The values in the table were not taken from experiment but calculated with r2SCAN in VASP: they gave the effective electron mass and basal-plane phonon-limited electron mobility at 300 K of 18 crystals of three elements. For the mobility, the bands were fitted to HSE06 in VASP, and the electron–phonon couplings come from a GGA in Quantum ESPRESSO.

```
crystal   structure  electron mass (mₑ)  basal-plane phonon-limited electron mobility at 300 K (cm²/(V s))
SrCa2N2       P-3m1                 0.3                                                                142
TiSnS4          I-4                 0.7                                                                 39
BeGeN2        I-42d                 0.4                                                                560
SrPH            R3m                 0.4                                                                 63
Ca3SeS2       P-3m1                 0.4                                                                 72
SrAsH           R3m                 0.4                                                                 61
Zn2TeSe        P3m1                 0.1                                                                679
BaSbH           R3m                 0.4                                                                 52
AlGa2Sb3      I-4m2                 0.1                                                              13454
InAuS2         R-3m                 0.2                                                                213
AlPSe4          I-4                 0.7                                                                 52
MgZnSe2         R3m                 0.2                                                                494
GaAuS2         R-3m                 0.3                                                                265
AlPS4           I-4                 0.8                                                                 31
Sr2CaSe3      P-3m1                 0.4                                                                 55
SrCa2P2       P-3m1                 0.7                                                                 33
AlAgO2     P6_3/mmc                 0.5                                                                 60
MgGeN2        I-42d                 0.2                                                                775
```

The highest basal-plane phonon-limited electron mobility at 300 K in the table belonged to AlGa2Sb3, at 13454 cm²/(V s), while AlPS4 had the lowest basal-plane phonon-limited electron mobility at 300 K, at 31 cm²/(V s). The table showed a tendency for the basal-plane phonon-limited electron mobility at 300 K to be lower in crystals whose effective electron mass was larger. For BeGeN2 compared with SrCa2N2, the tendency was reversed. The effective electron mass was 0.4 mₑ against 0.3 mₑ, while the basal-plane phonon-limited electron mobility at 300 K was 560 cm²/(V s) against 142 cm²/(V s), so BeGeN2 had the larger effective electron mass and still the higher basal-plane phonon-limited electron mobility at 300 K. For the 4 entries that contain aluminium, the mean basal-plane phonon-limited electron mobility at 300 K came to 3399 cm²/(V s), whereas the other entries gave 250 cm²/(V s).